Calculations with r2SCAN in VASP supplied the densities of states near the Fermi level shown here for 20 crystals of four elements. Geometries come from an earlier relaxation with PBEsol. The mean atomic mass needs no calculation beyond the formula itself.

```
crystal,DOS within 0.2 eV of the Fermi level (states/eV per atom),mean atomic mass (u)
Lu2CoIrC2 (Pmmm),0.468,104.2
Co2NiPtSi4 (Pm),0.220,60.5
TaAl2CoNi2 (Amm2),0.528,68.5
TiNbSi3Ge (C2),0.246,49.6
NiAgAu2Sn4 (P2/m),0.337,129.4
CoIrSiGe (Pmn2_1),0.464,88.0
Sc2CuSO3 (P-6m2),0.308,33.4
Co2NiPbO4 (P2/m),0.245,56.0
Al4NiCuIr2 (Cmmm),0.277,76.8
LiNi2Ag3H4 (Amm2),0.220,45.2
LaTi2BiO6 (P4/mmm),0.608,54.0
MgSc6CdC2 (Fm-3m),1.129,43.0
Ni2Ir2SiGe3 (Pm),0.295,93.5
TaNbCo2Ru2 (Imm2),1.276,99.0
HfCoIrSi2 (Cmme),0.339,97.2
AlAuSeS (Pmn2_1),0.174,83.7
Ge2SnPb4C3 (P3m1),0.382,112.9
CrCo2NiB4 (Pm),0.488,34.0
Ga2InTl3C3 (P-62m),0.258,100.4
Cs2LiAsI6 (P4/mmm),0.348,110.9
```

Sorted by mean atomic mass, the crystals fall in no recognizable order of density of states near the Fermi level. Values of density of states near the Fermi level range from 0.174 states/eV per atom for AlAuSeS up to 1.276 states/eV per atom for TaNbCo2Ru2.